This table lists the maximum gap near the Fermi level and pair interaction energy of 12 point defects in crystals that contain oxygen. The values were calculated with PBEsol in the unnamed plane-wave code.

| crystal | crystal structure | defect | max. gap near the Fermi level (eV) | pair interaction energy, negative for attraction (eV) |
|---|---|---|---|---|
| Y3TaO7 | Cmcm | far pair of La dopants, cell of 44 atoms | 3.617 | 0.0 |
| Mg2GeO4 | spinel | close pair of Cd dopants, cell of 56 atoms | 2.510 | -0.1 |
| Si2N2O | Cmc2_1 | far pair of Nb dopants, cell of 40 atoms | 2.473 | -0.4 |
| Y2TaNbO8 | C2 | far pair of N dopants, cell of 24 atoms | 2.373 | -0.1 |
| LuYTa2O8 | C2 | close pair of N dopants, cell of 24 atoms | 2.312 | -1.9 |
| Al3GaO6 | Cm | middle pair of N dopants, cell of 30 atoms | 2.309 | 0.2 |
| BaO2 | I4/mmm | middle pair of B dopants, cell of 24 atoms | 2.052 | -0.9 |
| LiC2O2 | C2/m | far pair of P dopants, cell of 50 atoms | 1.794 | -2.5 |
| BiVO4 | I4_1/a | far pair of Cl dopants, cell of 24 atoms | 1.783 | -0.4 |
| Ca2Ta2O7 | Fd-3m | far pair of S dopants, cell of 44 atoms | 1.203 | 0.3 |
| GaAgO2 | R-3m | far pair of Al dopants, cell of 52 atoms | 0.792 | 0.0 |
| ScInCdO4 | R3m | middle pair of N dopants, cell of 28 atoms | 0.300 | 0.1 |

Of all crystals in the table, Ca2Ta2O7 (far pair of S dopants) has the highest pair interaction energy, at 0.3 eV. LiC2O2 (far pair of P dopants) has the lowest pair interaction energy, at -2.5 eV. In this table, the pair interaction energy and the maximum gap near the Fermi level are not clearly related.